### Calculated Debye temperature, bulk modulus, density and volume per atom of crystals that contain tin

With SIESTA, the Debye temperature, bulk modulus, density and volume per atom were computed at the AM05 level for 14 crystals that contain tin, which are collected in the following table.

| crystal | elastic Debye temperature (K) | bulk modulus (GPa) | density (g/cm³) | volume per atom (Å³) |
|---|---|---|---|---|
| ZnCdSn2O6 (R3) | 370.1 | 139.2 | 6.879 | 12.34 |
| SrSnO3 (cubic perovskite) | 553.5 | 148.9 | 6.158 | 13.72 |
| BaSnO3 (cubic perovskite) | 498.1 | 131.4 | 7.024 | 14.37 |
| FeRu2Sn (Heusler) | 408.5 | 221.7 | 10.697 | 14.62 |
| HfRu2Sn (Heusler) | 403.9 | 218.9 | 12.782 | 16.22 |
| SnClF (P4/nmm) | 252.7 | 54.1 | 4.925 | 19.46 |
| LiAlSn (half-Heusler) | 351.2 | 46.5 | 3.843 | 21.98 |
| GeSn2S3 (P-3m1) | 320.6 | 61.7 | 4.974 | 22.60 |
| MgSn2As2 (R-3m) | 262.9 | 52.2 | 5.650 | 24.19 |
| Mg2Sn (antifluorite) | 320.7 | 44.3 | 3.579 | 25.88 |
| MgSn2Bi2 (R-3m) | 168.3 | 43.1 | 7.561 | 29.85 |
| Sn5Te4S (I4/mmm) | 227.6 | 49.5 | 6.223 | 30.31 |
| Ba6GeSnO2 (Fm-3m) | 233.0 | 40.7 | 5.540 | 31.39 |
| SnTe (rock salt) | 227.8 | 45.9 | 6.411 | 31.90 |

The volume per atom and the Debye temperature largely run in opposite directions: the higher the Debye temperature, the smaller the volume per atom in most cases. Against this tendency, the volume per atom of Mg2Sn (25.88 Å³) is larger than that of SnClF (19.46 Å³), even though the Debye temperature of Mg2Sn (320.7 K) is higher than that of SnClF (252.7 K). Of the crystals listed, 4 contain oxygen. Their mean Debye temperature is 413.7 K, against 294.4 K for the remaining entries. The highest Debye temperature in the table is found for SrSnO3 (553.5 K), the lowest for MgSn2Bi2 (168.3 K).